**Formation energy, Poisson's ratio, Debye temperature and bulk modulus of crystals of space group C2**

We calculate the formation energy, Poisson's ratio, Debye temperature and bulk modulus of 13 crystals of space group C2 with SevenNet-l3i5, using SevenNet, and collect the results in the table below.

```
crystal,formation energy (eV/atom),Poisson's ratio,elastic Debye temperature (K),bulk modulus (GPa)
LuYSi2O7,-3.2511,0.31,498.80,144.68
LaYTa2O8,-3.2434,0.31,395.51,135.26
LuScSi2O7,-3.2199,0.31,542.46,153.00
YScTa2O8,-3.1806,0.33,417.77,150.12
LaScSi2O7,-3.1753,0.32,522.77,131.76
Sc2TaNbO8,-3.0460,0.34,434.52,141.20
SnSiO4,-2.0251,0.24,276.78,24.32
Al3BiAs2O12,-1.8061,0.24,277.53,26.71
SiC3O8,-1.2894,0.13,789.26,75.06
GeC3O8,-1.0089,0.19,671.57,82.70
TiNbSi3Ge,-0.5151,0.28,493.49,144.31
VSn3Se2S6,-0.4431,0.29,225.37,33.48
Si2Te3S,-0.1818,0.23,162.38,14.99
```

The formation energy ranges from −3.2511 eV/atom for LuYSi2O7 to −0.1818 eV/atom for Si2Te3S. In most cases, the crystal with the higher bulk modulus has the lower formation energy. The tendency does not hold for TiNbSi3Ge and SnSiO4. With a bulk modulus of 144.31 GPa, TiNbSi3Ge exceeds SnSiO4 (24.32 GPa) in this respect, but its formation energy of −0.5151 eV/atom is higher than that of SnSiO4, which is −2.0251 eV/atom. The 10 crystals that contain oxygen have a mean formation energy of −2.5246 eV/atom, and the others one of −0.3800 eV/atom. The formation energy separates LuYSi2O7 (−3.2511 eV/atom) clearly from TiNbSi3Ge (−0.5151 eV/atom), even though their values of bulk modulus are nearly equal at 144.68 GPa and 144.31 GPa. Calculations of this kind do not show whether all of these crystals can be made, and some of them exist only on paper.